Computed distance to the site's neighbours, density of states near the Fermi level and change in volume per atom for point defects in crystals that contain nickel

All entries in the table come from LDA calculations in GPAW and give the distance to the site's neighbours, density of states near the Fermi level and change in volume per atom of 7 point defects in crystals that contain nickel.

| crystal | crystal structure | defect | mean distance to neighbours (Å) | DOS within 0.4 eV of the Fermi level (states/eV per atom) | change in volume (%) |
|---|---|---|---|---|---|
| NiSi | P2_13 | 25% Sn | 2.5444 | 0.4 | 11.148 |
| AlNi | CsCl type | 25% Ga | 2.4575 | 0.4 | 0.393 |
| NiAs2 | Pnnm | 25% Mn | 2.2981 | 0.3 | -1.692 |
| Ni | fcc | 12.5% Zn | 2.4363 | 1.3 | 1.954 |
| NiS | NiAs type | 16.7% P, −1.5% biaxial strain in the (0001) plane | 2.2320 | 0.6 | 0.486 |
| Al6CoNi | P-6m2 | 16.7% Zn | 2.3615 | 0.2 | -1.352 |
| NiSi2 | fluorite | Co-doped, cell of 24 atoms | 2.2860 | 0.2 | -1.124 |

In most cases, the higher the density of states near the Fermi level, the larger the change in volume per atom. Compared with Co-doped NiSi2, NiAs2 with 25% Mn has a higher density of states near the Fermi level (0.3 states/eV per atom versus 0.2 states/eV per atom) and yet a smaller change in volume per atom (-1.692 % versus -1.124 %). NiSi with 25% Sn has the largest change in volume per atom (11.148 %) and NiAs2 with 25% Mn the smallest change in volume per atom (-1.692 %).